Calculations with PBE+D3(BJ) in VASP give the electron affinity, band gap and ionisation energy shown here. The set holds 6 films with (010) faces. Before these calculations, the crystal structures had been relaxed with another method, r2SCAN.

| crystal | crystal structure | film | electron affinity (eV) | band gap (eV) | ionisation energy (eV) |
|---|---|---|---|---|---|
| NaHO(010) | P2_1/m | 10.1 Å | 1.51 | 2.659 | 4.17 |
| Zn2SiO4(010) | Pbam | 14.0 Å | 3.49 | 2.045 | 5.54 |
| AlGa2Sb2As(010) | Imm2 | 8.6 Å | 3.93 | 0.712 | 4.64 |
| Zn2BeTeS2(010) | Imm2 | 5.9 Å | 3.94 | 0.917 | 4.86 |
| AlGaIn4As6(010) | Cm | 18.9 Å | 4.28 | 0.515 | 4.80 |
| SiGeSnN4(010) | P2_1/m | 7.9 Å | 5.37 | 0.272 | 5.64 |

Electron affinity spans from 1.51 eV for NaHO(010) to 5.37 eV for SiGeSnN4(010). So SiGeSnN4(010) has the largest electron affinity and NaHO(010) the smallest electron affinity. Band gap and electron affinity tend to move in opposite directions. Where the band gap is larger, the electron affinity is mostly smaller. One exception is Zn2BeTeS2(010) compared with AlGa2Sb2As(010). The band gap of Zn2BeTeS2(010) is larger (0.917 eV against 0.712 eV). Its electron affinity, 3.94 eV, is still larger than the 3.93 eV of AlGa2Sb2As(010).